## Crystals of space group I-4: calculated Young's modulus, minimum optical phonon frequency and elastic constant C33

Using UPET with PET-OMat-S, the Young's modulus, minimum optical phonon frequency and elastic constant C33 were calculated for 15 crystals of space group I-4, and the table below presents them side by side.

\begin{tabular}{lrrr}
\hline
crystal & Young's modulus (GPa) & min. optical phonon at Γ (cm⁻¹) & C33 (GPa) \\
\hline
ZrGe5Pb4 & 15.1 & 23.77 & 44.67 \\
MgAg2SiTe4 & 38.6 & 28.66 & 50.47 \\
ZnAg2SiTe4 & 42.1 & 26.82 & 50.30 \\
LiFeAsO4 & 43.0 & 144.13 & 54.21 \\
CdCuAgSnSe4 & 43.0 & 34.67 & 59.87 \\
LiCdAgSiSe4 & 43.2 & 39.65 & 50.66 \\
MgZnCd2Se4 & 49.0 & 52.23 & 61.90 \\
AlInCu2Te4 & 52.6 & 48.31 & 62.22 \\
Li2BeSnS4 & 54.3 & 119.43 & 59.21 \\
Li4VO4 & 54.9 & 188.15 & 88.64 \\
LiZnPO4 & 73.2 & 167.65 & 88.43 \\
Hf5GeN8 & 85.8 & 69.96 & 175.41 \\
Al5BiP4 & 105.4 & 96.07 & 110.58 \\
Zn2SiSnP4 & 115.4 & 94.99 & 115.82 \\
Al4GaP5 & 120.2 & 134.85 & 124.80 \\
\hline
\end{tabular}

A general trend links the two properties, in that a higher Young's modulus usually comes with a higher elastic constant C33. A counterexample is provided by Li2BeSnS4, whose Young's modulus of 54.3 GPa is higher than the 49.0 GPa of MgZnCd2Se4, while its elastic constant C33 (59.21 GPa) is nevertheless lower than the 61.90 GPa of MgZnCd2Se4. The 4 crystals that contain phosphorus have a mean Young's modulus of 103.6 GPa, compared with 47.4 GPa for the remaining ones. Al4GaP5 stands out with a Young's modulus of 120.2 GPa, the highest in the table, while the Young's modulus of ZrGe5Pb4, at 15.1 GPa, is the lowest.